The table below gives band gap, mean nearest-neighbour distance and formation energy for 9 crystals of space group Fm-3m, calculated with r2SCAN using VASP.

<table>
<tr><th>crystal</th><th>band gap (eV)</th><th>mean nearest-neighbour distance (Å)</th><th>formation energy (eV/atom)</th></tr>
<tr><td>K2PtI6</td><td>0.53</td><td>2.9773</td><td>−1.0333</td></tr>
<tr><td>Ir7Sb</td><td>0.00</td><td>2.7626</td><td>0.0642</td></tr>
<tr><td>K2PtBr6</td><td>1.31</td><td>2.7466</td><td>−1.2790</td></tr>
<tr><td>K2WCl6</td><td>0.00</td><td>2.6100</td><td>−1.5278</td></tr>
<tr><td>K2PtCl6</td><td>2.02</td><td>2.5806</td><td>−1.4432</td></tr>
<tr><td>TiSnBr6</td><td>1.50</td><td>2.5649</td><td>−1.1433</td></tr>
<tr><td>Ba2LaSbO6</td><td>4.92</td><td>2.2408</td><td>−2.9225</td></tr>
<tr><td>Ba2InOsO6</td><td>1.01</td><td>2.1833</td><td>−2.2357</td></tr>
<tr><td>K2NiF6</td><td>2.38</td><td>2.0196</td><td>−2.4814</td></tr>
</table>

The highest formation energy here is that of Ir7Sb, 0.0642 eV/atom, and the lowest is that of Ba2LaSbO6, −2.9225 eV/atom. As a rule, the mean nearest-neighbour distance is larger where the formation energy is higher. This is a tendency, not a strict law.

TiSnBr6 and K2WCl6 go against this tendency. TiSnBr6 has the higher formation energy of the two (−1.1433 eV/atom against −1.5278 eV/atom), yet its mean nearest-neighbour distance (2.5649 Å) is smaller than that of K2WCl6 (2.6100 Å). Down one group of the periodic table, with everything else unchanged, the formation energy rises step by step: K2PtCl6 −1.4432 eV/atom, K2PtBr6 −1.2790 eV/atom, K2PtI6 −1.0333 eV/atom.